## Computed density, mean nearest-neighbour distance, maximum atomic spin moment and formation energy of selected crystals of space group P4/mmm

In the table, calculated values of the density, mean nearest-neighbour distance, maximum atomic spin moment and formation energy are given for 8 crystals of space group P4/mmm. The calculations were performed with GPAW at the PBE level.

```
crystal   density (g/cm³)  mean nearest-neighbour distance (Å)  max. spin moment of an atom (μB)  formation energy (eV/atom)
Ti2AlCu             5.050                                2.756                             0.334                     −0.2384
Ba2VSiO6            6.251                                2.071                             0.997                     −2.5169
Ba2HfVO6            7.198                                2.177                             0.953                     −2.9290
Mn2ZnAg             7.818                                2.698                             3.355                      0.2268
FePbCO2             8.462                                2.101                             2.162                      0.0112
MnFe2Ni9            8.569                                2.498                             3.236                     −0.1034
Fe2PdRh             9.745                                2.649                             2.918                     −0.0328
MnIr               15.520                                2.632                             2.246                     −0.2270
```

Crystals with a higher formation energy tend to have a larger maximum atomic spin moment as well. FePbCO2 goes against this: its formation energy is higher than that of MnFe2Ni9 (0.0112 eV/atom against −0.1034 eV/atom), yet its maximum atomic spin moment is smaller (2.162 μB against 3.236 μB). The extremes of the maximum atomic spin moment are given by Mn2ZnAg with 3.355 μB at the upper end and by Ti2AlCu with 0.334 μB at the lower end.